Each of the 9 crystals of space group Pm-3m that contain nitrogen in the table was calculated with PET-OMAD-S in UPET, and the columns give the Grüneisen parameter and entropy at 298 K that came out.

| crystal | Grüneisen parameter at 300 K | entropy at 298 K (J/(K·mol of atoms)) |
|---|---|---|
| ZrIn3N4 | 2.9 | 24.38 |
| Hf3TiN4 | 2.2 | 20.62 |
| Zr3HfN4 | 1.8 | 19.89 |
| Hf4C3N | 1.7 | 20.66 |
| Zr3InN4 | 1.7 | 20.69 |
| ScZr3N4 | 1.7 | 17.32 |
| Ca3BiN | 1.6 | 32.20 |
| Sc3ZrN4 | 1.4 | 14.93 |
| Lu3InN | 1.4 | 37.34 |

Taken side by side, the Grüneisen parameter and the entropy at 298 K of these crystals scatter without a clear pattern.